Table of formation energy and net spin moment per atom for crystals of space group C2/m

For 14 crystals of space group C2/m I computed the formation energy and net spin moment per atom with PBE+U. The calculations were carried out in VASP 6.6.1, and the table summarizes the results. Unlike the other columns, the mean atomic mass is not a result of the calculations but is fixed by the formula.

| crystal | formation energy (eV/atom) | net moment per atom (μB) | mean atomic mass (u) |
|---|---|---|---|
| Mn5Re2O12 | −1.989 | 1.21 | 44.2 |
| RbMn3NiO8 | −1.753 | 0.77 | 33.6 |
| TlFe5O8 | −1.503 | 0.50 | 43.7 |
| Rb2Nb4Mn2O13 | −2.787 | 0.48 | 41.0 |
| Cr4Cd2O9F2 | −1.924 | 0.47 | 36.2 |
| NaTi2MnF11 | −3.496 | 0.33 | 25.5 |
| Cs2NaFe3F12 | −2.862 | 0.28 | 38.0 |
| Li2MnCoF7 | −2.741 | 0.27 | 23.7 |
| CrCo4SbO8 | −1.694 | 0.21 | 38.4 |
| Ca2Ti4V2O13 | −3.240 | 0.19 | 27.7 |
| MgV2F10 | −3.196 | 0.00 | 24.3 |
| K2FeF5 | −2.933 | 0.00 | 28.6 |
| Li3Mn2NiO6 | −1.985 | 0.00 | 23.8 |
| Li2CoOF3 | −2.528 | 0.00 | 20.8 |

The net spin moment per atom and the mean atomic mass broadly go together in this table. A larger net spin moment per atom usually comes with a higher mean atomic mass. This does not hold for Li2MnCoF7 and K2FeF5. Although Li2MnCoF7 has the larger net spin moment per atom (0.27 μB against 0.00 μB), its mean atomic mass (23.7 u) is lower than that of K2FeF5 (28.6 u). The mean net spin moment per atom is 0.09 μB among the 3 crystals that contain lithium and 0.40 μB among those that do not.

Whether all of these crystals can be prepared is not addressed by calculations of this type, and several of them have so far been proposed only on paper.